### Calculated lattice parameter a and Fermi velocity of crystals of space group P3m1 that contain chlorine

This table brings together the lattice parameter a and Fermi velocity of 7 crystals of space group P3m1 that contain chlorine. The numbers come from calculations with PBE+D3(BJ) in VASP 6.6.1.

```
crystal	a (Å)	mean Fermi velocity (×10⁵ m/s)
NbPCl	3.316	3.185
NbBiCl	3.235	4.305
CdHgAsCl	4.471	3.625
HfSbCl	3.257	3.988
NbSbCl	3.169	4.246
VSbCl	3.199	1.917
InAuAsCl	4.313	4.032
```

In this table, the Fermi velocity and the lattice parameter a show no clear relation to each other. Among these crystals, CdHgAsCl has the largest lattice parameter a, at 4.471 Å, while NbSbCl has the smallest lattice parameter a, at 3.169 Å. Of all the crystals, 3 contain antimony. Their mean lattice parameter a is 3.208 Å, against 3.834 Å for the remaining ones. HfSbCl and InAuAsCl have nearly the same Fermi velocity (3.988 ×10⁵ m/s and 4.032 ×10⁵ m/s), but their values of lattice parameter a differ clearly: 3.257 Å against 4.313 Å.